**Crystals that contain oxygen: elastic constant C33, volume per atom, elastic constant C13 and elastic constant C44**

What this table holds is the elastic constant C33, volume per atom, elastic constant C13 and elastic constant C44 of 6 crystals that contain oxygen. None of it is measured: every value comes from PBEsol calculations run in VASP 6.6.1.

| crystal | structure | C33 (GPa) | volume per atom (Å³) | C13 (GPa) | C44 (GPa) |
|---|---|---|---|---|---|
| AgBiTeO | P4/nmm | 97.23 | 20.542 | 52.96 | 35 |
| PbO | P4_2/mmc | 172.03 | 19.731 | 57.58 | 19 |
| GeO2 | I-42d | 46.93 | 16.114 | 22.43 | 17 |
| La2MoO6 | P-31m | 190.28 | 14.410 | 116.83 | 56 |
| Sr2HfSnO6 | P4/mmm | 342.86 | 13.581 | 81.82 | 83 |
| HfSiO4 | I4_1/amd | 491.81 | 10.693 | 152.91 | 112 |

On the whole, the higher the elastic constant C33, the smaller the volume per atom, as a rule rather than without fail. Compare AgBiTeO with GeO2. The elastic constant C33 is higher for AgBiTeO (97.23 GPa against 46.93 GPa), but the volume per atom of AgBiTeO is larger (20.542 Å³ against 16.114 Å³).